Calculations with LDA in SIESTA gave the band gaps of 12 crystals of space group R-3. The table shows the results. The crystal structures had been relaxed with PBEsol before these calculations. The formula alone gives the mean atomic mass. No calculation is needed for it.

\begin{tabular}{lrr}
\hline
crystal & band gap (eV) & mean atomic mass (u) \\
\hline
Pt2Bi3Sb & 0.0 & 189.81 \\
SrSnB2O6 & 3.7 & 32.39 \\
MgSnB2O6 & 3.7 & 26.06 \\
Mo6SnS8 & 0.0 & 63.39 \\
TiZnO3 & 3.1 & 32.25 \\
MnBO3 & 0.2 & 22.75 \\
In6WO12 & 2.0 & 56.04 \\
Al2O3 & 5.7 & 20.39 \\
BaSc2FeO6 & 0.0 & 37.91 \\
CaSnB2O6 & 3.8 & 27.64 \\
CdMoF6 & 0.0 & 40.29 \\
CdWF6 & 0.8 & 51.28 \\
\hline
\end{tabular}

The mean atomic mass tends to fall as the band gap rises. When the band gap is larger, the mean atomic mass is mostly lower. SrSnB2O6 and MnBO3 go against this trend. SrSnB2O6 has the larger band gap of the two, 3.7 eV against 0.2 eV. Yet its mean atomic mass is higher: 32.39 u against 22.75 u.

The series MgSnB2O6 3.7 eV, CaSnB2O6 3.8 eV, SrSnB2O6 3.7 eV changes one element down a group. Its band gap follows no single direction. The 8 crystals that contain oxygen have a mean band gap of 2.8 eV. The others have a mean of 0.2 eV.